Calculated distance to the site's neighbours and change in volume per atom for point defects in crystals that contain nitrogen

For 11 point defects in crystals that contain nitrogen, we calculated the distance to the site's neighbours and change in volume per atom with SevenNet-l3i5 in SevenNet, and the results are collected below.

| crystal | crystal structure | defect | mean distance to neighbours (Å) | change in volume (%) |
|---|---|---|---|---|
| Si3Ge3N8 | Pm | 6.25% C | 1.8215 | 1.47 |
| V3Al3N8 | R3 | 6.25% C | 1.8549 | 1.01 |
| Ge3N4 | P31c | O-doped, cell of 28 atoms | 1.9681 | 1.66 |
| Al3GaIn2N6 | Cm | C-doped, cell of 36 atoms | 1.9988 | 0.88 |
| Al3InN4 | P-43m | Fe-doped, cell of 32 atoms | 2.0096 | −1.49 |
| Sc2InN3 | P-3m1 | Al-doped, cell of 36 atoms | 2.1476 | −2.17 |
| Sc3AlN4 | Cmmm | O-doped, cell of 32 atoms | 2.2740 | 0.37 |
| Zr5TiN6 | P-6m2 | 5% Nb | 2.2829 | −0.57 |
| Zr4Hf3N7 | C2/m | O-doped, cell of 28 atoms | 2.2841 | −0.38 |
| Sc3InN4 | Fmmm | O-doped, cell of 32 atoms | 2.3335 | 0.00 |
| ScN | P6_3/mmc | Sb-doped, cell of 32 atoms | 2.5781 | 7.59 |

In this set, Si3Ge3N8 with 6.25% C has the smallest distance to the site's neighbours, at 1.8215 Å, and Sb-doped ScN the largest distance to the site's neighbours, at 2.5781 Å. The table shows no clear relationship between the distance to the site's neighbours and the change in volume per atom. The 4 crystals that contain scandium have a mean distance to the site's neighbours of 2.3333 Å, compared with 2.0314 Å for the rest.